The table lists volume per atom and band gap for 14 crystals that contain lithium. All values were calculated with PBE in VASP. Calculated volumes at the PBE level usually exceed measured ones slightly. The densities are therefore slightly underestimated. Whether each of these crystals can be made is not shown by such calculations, and some are known only on paper.

```
crystal        structure  volume per atom (Å³)  band gap (eV)
Li6WSiS8           P-42m                27.203          0.000
LiLu2ZnIn2         P-6m2                22.247          0.000
SrLiLaNb3O9         P3m1                13.169          0.000
Li2Cu                R3m                14.382          0.000
Cs2LiGaI6         P4/mmm                41.984          0.000
Li2GaPb           P4/mmm                19.446          0.000
Li3Sc2AlAs3I3       P31m                25.065          1.121
NaLiTiCu2Se4       P-42m                24.136          1.265
SrLi2Nb2O7        I4/mmm                12.083          1.586
LiPbOF            P4/nmm                13.398          2.340
NaLiZrMoO6            R3                11.798          2.501
NaLiN2O6             R-3                11.442          2.969
LiTaO3            P6_322                10.061          3.174
CaLi2GeO4          I-42m                11.373          3.972
```

At 41.984 Å³, the volume per atom of Cs2LiGaI6 is the largest in the table. The smallest is that of LiTaO3, at 10.061 Å³. A larger volume per atom mostly goes with a smaller band gap here. Against this trend, the band gap of NaLiTiCu2Se4 (1.265 eV) is larger than that of SrLiLaNb3O9 (0.000 eV), even though the volume per atom of NaLiTiCu2Se4 (24.136 Å³) is larger than that of SrLiLaNb3O9 (13.169 Å³). Averaged over the 7 crystals that contain oxygen, the volume per atom is 11.903 Å³. Over the remaining crystals it is 24.923 Å³.